**Band gap and maximum atomic spin moment of single layers that contain chlorine**

This table gives calculated band gap and maximum atomic spin moment for 9 single layers that contain chlorine. All values come from r2SCAN calculations that we run in GPAW 26.7.0.

| crystal | band gap (eV) | max. spin moment of an atom (μB) |
|---|---|---|
| MnCl2 | 2.87 | 4.4 |
| Cr2Br3Cl3 | 2.28 | 2.8 |
| Cr2IBr3Cl2 | 1.99 | 2.8 |
| Cr2I2Br3Cl | 1.76 | 2.9 |
| CoCl2 | 1.51 | 2.6 |
| VCrCl6 | 0.83 | 2.8 |
| FeClO | 0.78 | 4.1 |
| VClO | 0.22 | 1.8 |
| FeCl2 | 0.00 | 3.5 |

Of all the crystals here, MnCl2 shows the largest maximum atomic spin moment, at 4.4 μB, while VClO shows the smallest maximum atomic spin moment, at 1.8 μB. For this set of crystals, knowing the maximum atomic spin moment tells us little about the band gap.